Values of minimum optical phonon frequency and band gap for crystals that contain antimony

This table covers 11 crystals that contain antimony. For each it gives minimum optical phonon frequency and band gap, as calculated with PBEsol+D3(BJ) using SIESTA 5.4.2.

| crystal | structure | min. optical phonon at Γ (cm⁻¹) | band gap (eV) |
|---|---|---|---|
| Bi3Sb | R3m | 59 | 0.000 |
| GaInSb2 | P3m1 | 28 | 0.000 |
| Ga4SbAsP2 | R3m | 40 | 0.000 |
| GaSb | wurtzite | 35 | 0.193 |
| Al2GaSb2As | P3m1 | 41 | 0.310 |
| InBSbP | R3m | 63 | 0.478 |
| GaAlSb2 | P-4m2 | 53 | 0.552 |
| GaBSbP | R3m | 81 | 0.683 |
| Al3Sb2As | I-4m2 | 57 | 0.988 |
| KMgSb | P4/nmm | 77 | 1.377 |
| Li3SbO4 | P-43m | −161 | 3.321 |

No clear link between band gap and minimum optical phonon frequency appears in these data. Averaged over the 6 crystals that contain gallium, the band gap is 0.290 eV. For the others it is 1.233 eV.

Negative frequencies in the table stand for imaginary ones. An imaginary frequency means the structure is not stable in this form.